For 8 crystals of space group P3m1 that contain oxygen, the table reports elastic constant C12, mean nearest-neighbour distance, elastic constant C44 and formation energy as obtained from calculations with PBE. These calculations were carried out in VASP 6.6.1.

| crystal | C12 (GPa) | mean nearest-neighbour distance (Å) | C44 (GPa) | formation energy (eV/atom) |
|---|---|---|---|---|
| GaAgO2 | 68.11 | 1.9600 | 12.61 | -0.938 |
| ZnCdO2 | 79.85 | 2.0637 | 20.78 | -1.176 |
| Zn2CdO3 | 83.12 | 2.0241 | 22.74 | -1.247 |
| Mg3Zn2CdO6 | 88.51 | 2.0100 | 32.67 | -1.957 |
| YGaO3 | 90.14 | 2.0044 | 41.65 | -2.539 |
| ZrHfGeO6 | 157.25 | 2.1241 | 173.20 | -2.582 |
| YAlO3 | 97.43 | 1.9591 | 36.11 | -3.019 |
| GdLuO3 | 144.34 | 2.2629 | 74.86 | -3.522 |

In most cases, a higher elastic constant C12 goes with a higher elastic constant C44. A counterexample is found in YAlO3 and YGaO3. With 97.43 GPa against 90.14 GPa, YAlO3 has the higher elastic constant C12. With 36.11 GPa against 41.65 GPa, its elastic constant C44 is still lower than that of YGaO3. Averaged over the 3 crystals that contain cadmium, the elastic constant C12 is 83.83 GPa. For the rest of the table the mean is 111.45 GPa.